A table of gap between filled and empty levels, distance to the site's neighbours, substitution energy and maximum atomic spin moment for point defects in crystals that contain oxygen

I calculated the gap between filled and empty levels, distance to the site's neighbours, substitution energy and maximum atomic spin moment of 13 point defects in crystals that contain oxygen with r2SCAN, using the unnamed code, and the values are collected below.

| crystal | crystal structure | defect | gap between filled and empty levels (eV) | mean distance to neighbours (Å) | substitution energy (eV) | max. spin moment of an atom (μB) |
|---|---|---|---|---|---|---|
| Ca2SnO4 | Pbam | As-doped, cell of 28 atoms | 0.58 | 2.654 | 6.554 | 0.484 |
| AlGa2InO6 | R3 | Cd-doped, cell of 40 atoms | 0.00 | 2.192 | 7.479 | 0.132 |
| ZrSiGe2O8 | C2/m | Bi-doped, cell of 48 atoms | 0.37 | 2.160 | 8.962 | 0.144 |
| MnNiHO3 | Cmc2_1 | Ag-doped, cell of 24 atoms | 0.26 | 2.129 | 5.153 | 3.362 |
| In2Ge2O7 | C2/m | Bi-doped, cell of 33 atoms | 0.50 | 2.081 | 4.093 | 0.255 |
| CaTa4O11 | P6_322 | Hf-doped, cell of 32 atoms | 0.55 | 2.071 | 1.111 | 0.408 |
| In2O3 | R-3c | Cu-doped, cell of 30 atoms | 1.25 | 2.055 | 3.845 | 0.998 |
| SrTiO3 | I4/mcm | Zn-doped, cell of 40 atoms | 0.00 | 2.012 | 9.244 | 0.188 |
| Al3GaO6 | Cm | N-doped, cell of 40 atoms | 1.34 | 2.005 | 5.713 | 0.526 |
| ZnO | wurtzite | N-doped, cell of 36 atoms | 0.00 | 1.938 | 4.795 | 0.347 |
| SiO2 | P3_221 | Ir-doped, cell of 27 atoms | 0.84 | 1.894 | 10.240 | 0.452 |
| Na2SO4 | Fddd | N-doped, cell of 28 atoms | 1.52 | 1.559 | 4.957 | 0.459 |
| GaBO3 | R-3c | Be-doped, cell of 40 atoms | 0.00 | 1.517 | 2.743 | 0.151 |

The gap between filled and empty levels and the maximum atomic spin moment tend to go together: a larger gap between filled and empty levels mostly comes with a larger maximum atomic spin moment. Compared with Ag-doped MnNiHO3, Ir-doped SiO2 has a larger gap between filled and empty levels (0.84 eV against 0.26 eV) and still a maximum atomic spin moment that is smaller (0.452 μB against 3.362 μB). Each defect is neutral, and its energy assumes that atoms are exchanged with the pure elements.